Computed surface energy and mean nearest-neighbour distance, films with (11-20) faces

For 16 films with (11-20) faces, the table shows surface energy and mean nearest-neighbour distance. These are results of MACE-MPA-0+D3(BJ) calculations run in MACE.

| crystal | crystal structure | film | surface energy (J/m²) | mean nearest-neighbour distance (Å) |
|---|---|---|---|---|
| GaBP2(11-20) | R3m | 3.5 Å | 0.8 | 1.986 |
| ZnTe(11-20) | wurtzite | 4.3 Å | 0.4 | 2.608 |
| CdSiN2(11-20) | R3m | 4.8 Å | 1.1 | 1.815 |
| MgZn3O4(11-20) | P3m1 | 6.5 Å | 1.3 | 1.929 |
| YScInN3(11-20) | P3m1 | 10.0 Å | 2.2 | 2.193 |
| Ga4CdSb4S(11-20) | R3m | 8.6 Å | 0.6 | 2.561 |
| MgZnO2(11-20) | P3m1 | 6.5 Å | 1.5 | 1.927 |
| Mg3Bi2(11-20) | P-3m1 | 7.0 Å | 0.6 | 2.926 |
| ZnSe(11-20) | R3m | 6.0 Å | 0.5 | 2.409 |
| MgCdTe2(11-20) | P3m1 | 9.3 Å | 0.4 | 2.768 |
| In3AsP2(11-20) | P3m1 | 8.3 Å | 0.7 | 2.544 |
| Cd2PCl(11-20) | P3m1 | 6.5 Å | 0.3 | 2.531 |
| CaCdGeP2(11-20) | P6_3mc | 5.9 Å | 0.8 | 2.522 |
| AlAs(11-20) | wurtzite | 12.0 Å | 0.8 | 2.433 |
| AgBiS2(11-20) | R-3m | 4.0 Å | 0.5 | 2.541 |
| CdHgSeS(11-20) | R3m | 8.5 Å | 0.4 | 2.545 |

YScInN3(11-20) has the highest surface energy in the table, at 2.2 J/m², and Cd2PCl(11-20) the lowest, at 0.3 J/m². A larger mean nearest-neighbour distance tends to go with a lower surface energy, though not in every case. Not every pair follows the tendency. Mg3Bi2(11-20) has a larger mean nearest-neighbour distance than Cd2PCl(11-20) (2.926 Å and 2.531 Å), but its surface energy is higher (0.6 J/m² and 0.3 J/m²).